The table lists 6 crystals that contain nickel. For each, it gives the net spin moment per atom, mean nearest-neighbour distance and degree of spin polarisation near the Fermi level. The values were calculated with vdW-DF-C09 in SIESTA.

```
crystal,structure,net moment per atom (μB),mean nearest-neighbour distance (Å),degree of spin polarisation (%)
NiPt,WC type,0.5,2.61,75.2
Fe2Ni,antifluorite,2.1,2.34,71.0
FeNiPd2,P2/m,1.1,2.61,70.3
FeCoNiPt,Pmm2,1.4,2.49,59.7
Fe3Ni3Sn2,P-6m2,0.9,2.52,41.4
ZnNiPt2,P4/mmm,0.1,2.63,0.6
```

ZnNiPt2 had the largest mean nearest-neighbour distance in the table, 2.63 Å. Fe2Ni had the smallest, 2.34 Å. A larger mean nearest-neighbour distance generally went with a smaller net spin moment per atom. This was a tendency, not a strict rule. The tendency failed for FeNiPd2 and Fe3Ni3Sn2. FeNiPd2 had a larger mean nearest-neighbour distance (2.61 Å against 2.52 Å). But its net spin moment per atom of 1.1 μB was larger than the 0.9 μB of Fe3Ni3Sn2.